Calculated density and mean nearest-neighbour distance for crystals that contain oxygen

Using MACE and MACE-MPA-0, the density and mean nearest-neighbour distance were calculated for 19 crystals that contain oxygen. The results are tabulated below. The mean atomic mass is not a calculated result but follows directly from the chemical formula.

| crystal | structure | density (g/cm³) | mean atomic mass (u) | mean nearest-neighbour distance (Å) |
|---|---|---|---|---|
| Lu2O3 | R-3c | 9.729 | 80 | 2.182 |
| LuBiO3 | I4/mcm | 9.156 | 86 | 2.271 |
| LaTaPb2O6 | I4/m | 8.779 | 83 | 2.176 |
| DyBi2ClO4 | P4/mmm | 8.150 | 85 | 2.416 |
| ZrHf2SiO8 | P-42m | 7.788 | 50 | 1.911 |
| Ba2TaBiO6 | Pmm2 | 6.832 | 76 | 2.149 |
| LaFeO3 | cubic perovskite | 6.530 | 49 | 2.140 |
| CsCaHfNbO6 | F-43m | 6.317 | 54 | 2.221 |
| CsYTi2O6 | P4/mmm | 5.518 | 41 | 2.119 |
| Y2O3 | Pbcn | 5.189 | 45 | 2.249 |
| Ta3NbO10 | P4mm | 4.931 | 57 | 1.917 |
| SrCaNbFeO6 | F-43m | 4.810 | 37 | 2.167 |
| CdHOF | P6_3mc | 4.624 | 37 | 1.653 |
| CaMgCr4O8 | F-43m | 4.109 | 29 | 2.032 |
| CsSbP2O8 | P-3 | 3.778 | 37 | 1.717 |
| Al2O3 | R3m | 3.640 | 20 | 1.884 |
| SiGeP2O | Cc | 3.023 | 36 | 1.944 |
| SiCO4 | Cc | 2.593 | 17 | 1.428 |
| ZrTiSi2O8 | P321 | 2.244 | 27 | 1.719 |

Among the crystals listed, DyBi2ClO4 has the largest mean nearest-neighbour distance, at 2.416 Å, while SiCO4 has the smallest, at 1.428 Å. In general, the mean atomic mass rises with the mean nearest-neighbour distance, though not in every case. A case that does not fit is the comparison of SrCaNbFeO6 (mean nearest-neighbour distance 2.167 Å, mean atomic mass 37 u) with Ta3NbO10 (mean nearest-neighbour distance 1.917 Å, mean atomic mass 57 u), where the larger mean nearest-neighbour distance is accompanied by a lower mean atomic mass. Although their mean nearest-neighbour distances are almost equal, at 1.911 Å and 1.884 Å, ZrHf2SiO8 and Al2O3 differ markedly in mean atomic mass: 50 u against 20 u.